# Table of bulk modulus, elastic constant C33, elastic constant C44 and mean nearest-neighbour distance: crystals that contain gallium

The table below lists the bulk modulus, elastic constant C33, elastic constant C44 and mean nearest-neighbour distance of 15 crystals that contain gallium. I calculated all values with PET-OMAD-S in UPET 0.3.1.

| crystal | bulk modulus (GPa) | C33 (GPa) | C44 (GPa) | mean nearest-neighbour distance (Å) |
|---|---|---|---|---|
| Ga2CuSiN4 (P-6m2) | 208.27 | 288.17 | 62.9 | 1.89 |
| YSc2Ga2N5 (R3m) | 194.06 | 377.46 | 70.5 | 2.21 |
| Al2Ga3InN6 (P-4m2) | 175.47 | 241.60 | 119.6 | 1.94 |
| YScAl2Ga4N8 (I-4m2) | 163.86 | 215.87 | 79.6 | 1.95 |
| SrGa2Ir3 (P6/mmm) | 163.67 | 294.35 | 82.9 | 2.64 |
| AlGa2In2N5 (I-4m2) | 161.24 | 220.52 | 100.1 | 1.99 |
| Ga4In3N7 (R3m) | 152.23 | 315.84 | 57.5 | 1.99 |
| Ga7AsN6 (R3m) | 147.20 | 253.29 | 48.4 | 1.97 |
| GaIn3N4 (P-4m2) | 140.10 | 187.19 | 80.4 | 2.09 |
| Al4GaP5 (R3m) | 81.90 | 157.14 | 37.9 | 2.36 |
| AlGa2In2P5 (I-4m2) | 73.27 | 107.10 | 47.5 | 2.42 |
| Al2GaAs2P (P3m1) | 70.91 | 137.16 | 33.4 | 2.41 |
| Y6GaPbB2 (P4/mmm) | 61.93 | 129.94 | 41.0 | 2.67 |
| Ga2In3Sb4P (R3m) | 46.07 | 92.79 | 19.8 | 2.63 |
| Ga4CdBi4S (R3m) | 42.29 | 76.35 | 14.3 | 2.63 |

- Among these crystals, the mean nearest-neighbour distance of Y6GaPbB2 is largest, at 2.67 Å, while that of Ga2CuSiN4 is smallest, at 1.89 Å.
- In most cases, the crystal with the larger mean nearest-neighbour distance has the lower bulk modulus.
- Not every pair follows this. For SrGa2Ir3 the mean nearest-neighbour distance is 2.64 Å and for Al4GaP5 it is 2.36 Å, so SrGa2Ir3 has the larger mean nearest-neighbour distance, yet the bulk modulus of SrGa2Ir3, 163.67 GPa, is higher than that of Al4GaP5, 81.90 GPa.
- A further exception is YSc2Ga2N5 against Ga7AsN6: YSc2Ga2N5 has the larger mean nearest-neighbour distance (2.21 Å versus 1.97 Å), but its bulk modulus is higher, at 194.06 GPa compared with 147.20 GPa.
- The mean nearest-neighbour distance is nearly the same for SrGa2Ir3 and Ga4CdBi4S (2.64 Å and 2.63 Å), yet their bulk moduli differ clearly: 163.67 GPa and 42.29 GPa.